# The minimum direct gap and density of crystals of space group R-3m that contain oxygen

Calculated with WC in SIESTA 5.4.2, the minimum direct gap and density of 13 crystals of space group R-3m that contain oxygen are set out below. The mean atomic mass requires no calculation, being determined by the formula.

```
crystal     minimum direct gap (eV)  density (g/cm³)  mean atomic mass (u)
CuScO2                          2.3            4.651                 35.12
YCuO2                           2.7            5.069                 46.11
KCu3O2                          1.5            4.465                 43.62
Na7AgO4                         1.1            2.293                 27.73
InAgO2                          0.9            7.087                 63.67
Cu7AgO4                         0.4            6.584                 51.39
LiBiO2                          1.3            7.617                 61.98
Sr2SO                           2.7            4.340                 55.82
LaOF                            4.3            6.138                 57.97
Zn2GaIn3O8                      1.4            6.471                 48.07
KYO2                            4.2            4.211                 40.00
LiCoO2                          0.9            5.092                 24.47
CaMgO2                          4.3            3.455                 24.10
```

The highest density in the table belongs to LiBiO2, at 7.617 g/cm³, and the lowest to Na7AgO4, at 2.293 g/cm³. Where the mean atomic mass is higher, the density is generally higher too. Compare Sr2SO with LiCoO2: the mean atomic mass is 55.82 u for Sr2SO and 24.47 u for LiCoO2, so higher for Sr2SO, whereas the density of Sr2SO, 4.340 g/cm³, is lower than that of LiCoO2, 5.092 g/cm³. Density equals the mean atomic mass divided by the volume per atom. For Sr2SO the volume per atom is 21.360 Å³ and for LiCoO2 it is 7.980 Å³, and this outweighs the heavier atoms of Sr2SO, making it the less dense crystal. Another exception is found for LaOF and Cu7AgO4. Of the two, LaOF has the higher mean atomic mass, at 57.97 u against 51.39 u, but its density (6.138 g/cm³) is lower than that of Cu7AgO4 (6.584 g/cm³). The lower density of LaOF compared with Cu7AgO4, despite its heavier atoms, comes from its larger volume per atom, 15.681 Å³ as opposed to 12.962 Å³. Density is mean atomic mass over volume per atom.